### Net spin moment per atom and volume per atom across crystals of space group R-3

For 13 crystals of space group R-3 we have calculated the net spin moment per atom and volume per atom with PBEsol, and the runs were done in Quantum ESPRESSO. The results are tabulated below. It should be kept in mind that calculations of this sort leave open whether all these crystals can be made, and that some are only hypothetical.

```
crystal	net moment per atom (μB)	volume per atom (Å³)
BaLa2FeO6	0.2	14.76
Li8VO6	0.1	8.03
VGaO3	0.4	9.82
La2AlRuO6	0.1	11.50
MnGeO3	0.0	10.36
Ba2LaRuO6	0.3	15.41
Mn3RuTe8	0.3	21.22
Cr2Se3	0.0	18.40
LiVF3	0.0	10.13
MnSnO3	0.0	11.93
ZnCoO3	0.2	9.31
VAlO3	0.4	9.23
BaSc2FeO6	0.2	13.01
```

For volume per atom, the extremes are Mn3RuTe8 at 21.22 Å³ and Li8VO6 at 8.03 Å³, the former being the largest and the latter the smallest in the set. Volume per atom and net spin moment per atom do not appear to be connected in any clear way across these crystals. Taking only the 10 crystals that contain oxygen gives a mean volume per atom of 11.34 Å³. The rest of the table gives 16.58 Å³.